### Results for crystals of space group Cmm2, density of states near the Fermi level, density and volume per atom

Here are the calculated density of states near the Fermi level, density and volume per atom for 6 crystals of space group Cmm2, obtained with PBE in SIESTA. The mean atomic masses are taken from the formulas and were not calculated.

| crystal | DOS within 0.2 eV of the Fermi level (states/eV per atom) | density (g/cm³) | volume per atom (Å³) | mean atomic mass (u) |
|---|---|---|---|---|
| TaW | 0.751 | 17.7 | 17.084 | 182 |
| TaAgW2 | 0.603 | 16.0 | 17.025 | 164 |
| TiTaW2 | 1.179 | 14.7 | 16.838 | 149 |
| WMo | 0.554 | 14.5 | 16.019 | 140 |
| AlW | 0.515 | 11.1 | 15.792 | 105 |
| TaNbW2 | 0.692 | 15.6 | 17.104 | 160 |

In most cases, the crystal with the higher density also has the larger volume per atom. TaW and TaNbW2 go against this. The density of TaW is higher (17.7 g/cm³ against 15.6 g/cm³), but its volume per atom is smaller (17.084 Å³ against 17.104 Å³). The density is mean atomic mass over volume per atom. In u and Å³, the factor 1.6605 turns this into g/cm³.